Listed here are density of states near the Fermi level and work function for 7 films with (11-20) faces. The values were obtained from calculations with vdW-DF in SIESTA. Structural relaxation had been carried out separately, with PBE, prior to these calculations.

```json
[
  {"crystal": "ZrAl(11-20)", "crystal structure": "WC type", "film": "9.2 Å", "DOS within 0.2 eV of the Fermi level (states/eV per atom)": 0.797, "work function (eV)": 2.8},
  {"crystal": "ZrHfCN(11-20)", "crystal structure": "R3m", "film": "8.2 Å", "DOS within 0.2 eV of the Fermi level (states/eV per atom)": 0.276, "work function (eV)": 2.9},
  {"crystal": "Ti2CN(11-20)", "crystal structure": "R-3m", "film": "6.1 Å", "DOS within 0.2 eV of the Fermi level (states/eV per atom)": 0.588, "work function (eV)": 3.4},
  {"crystal": "NbN(11-20)", "crystal structure": "WC type", "film": "7.4 Å", "DOS within 0.2 eV of the Fermi level (states/eV per atom)": 0.571, "work function (eV)": 3.7},
  {"crystal": "Al2CuAg(11-20)", "crystal structure": "R3m", "film": "5.8 Å", "DOS within 0.2 eV of the Fermi level (states/eV per atom)": 0.366, "work function (eV)": 4.1},
  {"crystal": "Co2NiSiGe(11-20)", "crystal structure": "P-6m2", "film": "3.8 Å", "DOS within 0.2 eV of the Fermi level (states/eV per atom)": 1.008, "work function (eV)": 4.4},
  {"crystal": "MoSiC2(11-20)", "crystal structure": "P3m1", "film": "6.2 Å", "DOS within 0.2 eV of the Fermi level (states/eV per atom)": 0.364, "work function (eV)": 4.6}
]
```

Of the listed crystals, Co2NiSiGe(11-20) has the highest density of states near the Fermi level, at 1.008 states/eV per atom, and ZrHfCN(11-20) the lowest, at 0.276 states/eV per atom. No consistent tendency links the work function to the density of states near the Fermi level among the listed crystals. The mean density of states near the Fermi level is 0.409 states/eV per atom for the 3 crystals that contain carbon and 0.685 states/eV per atom for all others.